# Point defects in crystals that contain magnesium and their calculated change in volume per atom, substitution energy and distance to the site's neighbours

The table lists the change in volume per atom, substitution energy and distance to the site's neighbours of 19 point defects in crystals that contain magnesium, calculated with PBE in VASP 6.6.1.

| crystal | crystal structure | defect | change in volume (%) | substitution energy (eV) | mean distance to neighbours (Å) |
|---|---|---|---|---|---|
| YMg | CsCl type | La-doped, cell of 32 atoms | 0.69 | 0.04 | 3.3416 |
| MgCd3 | P6_3/mmc | Hg-doped, cell of 24 atoms | 0.13 | -0.06 | 3.1440 |
| Mg2TeSe | P-4m2 | I-doped, cell of 32 atoms | 0.97 | 1.17 | 2.9956 |
| CaMg7Si4 | P-43m | Bi-doped, cell of 24 atoms | 2.51 | 1.35 | 2.8784 |
| Mg2Ge | antifluorite | P-doped, cell of 24 atoms | -1.03 | -0.41 | 2.8000 |
| MgSn2Se2S | P-3m1 | N-doped, cell of 24 atoms | -1.61 | 2.58 | 2.7925 |
| MgZnCd2Te4 | I-4 | Cu-doped, cell of 32 atoms | -2.14 | 1.40 | 2.6501 |
| MgVAs2 | P6_3/mmc | Au-doped, cell of 32 atoms | 2.27 | 1.40 | 2.6421 |
| MgZnSe2 | R-3m | Al-doped, cell of 28 atoms | 0.25 | -0.59 | 2.6258 |
| MgTe | Cmc2_1 | P-doped, +1.5% biaxial strain in the (10-10) plane, cell of 32 atoms | -1.92 | 2.12 | 2.5490 |
| MgHg4S5 | R3m | In-doped, cell of 30 atoms | 0.78 | -0.72 | 2.5259 |
| MgB2 | P6/mmm | Ga-doped, cell of 24 atoms | -0.67 | 1.29 | 2.4871 |
| MgF2 | P4_2/mnm | S-doped, +1.5% biaxial strain in the (001) plane, cell of 24 atoms | 3.23 | 6.90 | 2.3310 |
| MgZnO2 | P-6m2 | F-doped, cell of 32 atoms | 2.08 | 0.34 | 2.2120 |
| Mg3ZnO4 | C2/m | Ga-doped, cell of 32 atoms | 1.67 | 1.48 | 2.1704 |
| BaMgMnO3 | Imm2 | Li-doped, cell of 36 atoms | -1.13 | 0.67 | 2.1632 |
| MgZn3O4 | I-42m | In-doped, cell of 32 atoms | 2.64 | 0.89 | 2.1231 |
| Mg2Zn3O5 | R3m | Ga-doped, cell of 30 atoms | 0.77 | -0.01 | 1.9198 |
| MgC2 | I4/mmm | N-doped, cell of 24 atoms | -2.61 | -0.94 | 1.2005 |

The distance to the site's neighbours and the substitution energy of these crystals do not appear to be related in any systematic way. A mean distance to the site's neighbours of 2.1177 Å is found for the 5 entries that contain oxygen, as against 2.6403 Å for the others.

Each defect is taken to be neutral, and the reference for exchanged atoms is the pure elements.